**A look at effective hole mass and effective electron mass in crystals of four elements**

Calculations with vdW-DF-cx, run in VASP, supplied the effective hole mass and effective electron mass of the 11 crystals of four elements collected in the table below. The geometry of each crystal came from an earlier relaxation with r2SCAN, a method other than the one used for the values here. The mean atomic mass listed in the table is not a result of the calculations. It follows directly from the chemical formula.

```
crystal,structure,hole mass (mₑ),electron mass (mₑ),mean atomic mass (u)
SrCa2P2O8,R-3m,1.9,1.52,28
Sc3Al2InN6,Cm,0.6,0.45,32
Sc3AlIn2N6,C2/m,0.7,0.48,40
Ca3HfGeO7,I4mm,1.3,0.53,40
YScIn2N4,Cm,0.6,0.15,52
HfInCuO4,Imma,1.9,0.62,60
Ba3HfGeO7,I4mm,5.4,0.60,65
AlCd2AgSe4,I-42m,0.3,0.09,84
GaCd2AgSe4,I-42m,0.1,0.05,90
Ca2AlAgTe4,I-42m,2.1,0.20,91
Zn2AlAgTe4,I-42m,0.2,0.09,97
```

Of all the crystals listed, SrCa2P2O8 has the largest effective electron mass, namely 1.52 mₑ, and GaCd2AgSe4 the smallest, namely 0.05 mₑ. There is a general trend linking the two properties. Crystals whose effective electron mass is larger mostly have an effective hole mass that is larger too. The comparison between Ca3HfGeO7 and Ca2AlAgTe4 breaks the pattern. The effective electron mass is 0.53 mₑ for Ca3HfGeO7 and 0.20 mₑ for Ca2AlAgTe4, but the effective hole mass of Ca3HfGeO7, 1.3 mₑ, is smaller than the 2.1 mₑ found for Ca2AlAgTe4. Taken as a group, the 4 crystals that contain oxygen reach an average effective electron mass of 0.82 mₑ, whereas the rest average 0.22 mₑ.

Calculations of this kind cannot tell whether all of these crystals can actually be made, and some of them exist only on paper.